# Calculated formation energy, density and mean nearest-neighbour distance for crystals that contain aluminium

The table below lists the formation energy, density and mean nearest-neighbour distance of 21 crystals that contain aluminium, all calculated with PBEsol in VASP 6.6.1.

```
crystal                formation energy (eV/atom)  density (g/cm³)  mean nearest-neighbour distance (Å)
ScAlGa2N4 (Pm)                             -1.073              4.7                               1.9285
LiNb2AlO6 (Pmm2)                           -2.454              4.6                               1.8525
Al3InN4 (P3m1)                             -1.060              4.5                               1.9139
Al3InAu2 (Fmm2)                            -0.201              8.9                               2.6957
Nb4ZnAl6Ag2Si3 (Pmm2)                      -0.323              6.0                               2.6257
Al2CuRh (P4/mmm)                           -0.657              7.0                               2.5675
ZnAl2GeN4 (Pm)                             -0.880              4.7                               1.8701
YSc2AlO6 (P4/mmm)                          -2.483              4.0                               2.1457
Al2InSbN2 (Imm2)                           -0.624              5.3                               2.1416
ScAl2GaO6 (R32)                            -2.924              4.6                               1.9156
Ti3AlN (Pm-3m)                             -1.053              4.5                               2.2128
Al5GaN6 (P3m1)                             -1.349              3.8                               1.8972
Al2GaInAsP3 (Pm)                           -0.394              3.8                               2.3955
AlIn7Sb5As3 (P3m1)                         -0.095              5.5                               2.6951
Al2GaNi2 (P3m1)                            -0.583              6.0                               2.4127
Al4CoCuPt2 (Cmmm)                          -0.692              9.7                               2.5225
Al2GaAu3Se6 (Cm)                           -0.293              6.6                               2.4394
HfAl2 (P6/mmm)                             -0.342              7.4                               2.6930
Zr4AlIn (P-6m2)                            -0.330              6.7                               2.8577
AlGa3P2N2 (Pm)                             -0.453              4.5                               2.0527
AlB4P5 (Cm)                                -0.318              2.9                               2.0026
```

There is a general tendency in the table for a larger mean nearest-neighbour distance to go along with a higher formation energy. Compare Al2CuRh and AlB4P5: the mean nearest-neighbour distance is larger for Al2CuRh (2.5675 Å, against 2.0026 Å), while the formation energy is lower (-0.657 eV/atom, against -0.318 eV/atom). A further exception appears with YSc2AlO6 and ZnAl2GeN4. The mean nearest-neighbour distance of YSc2AlO6 is larger, at 2.1457 Å compared with 1.8701 Å for ZnAl2GeN4, but its formation energy, -2.483 eV/atom, is lower than that of ZnAl2GeN4, which is -0.880 eV/atom. The mean nearest-neighbour distance ranges from 1.8525 Å for LiNb2AlO6 up to 2.8577 Å for Zr4AlIn.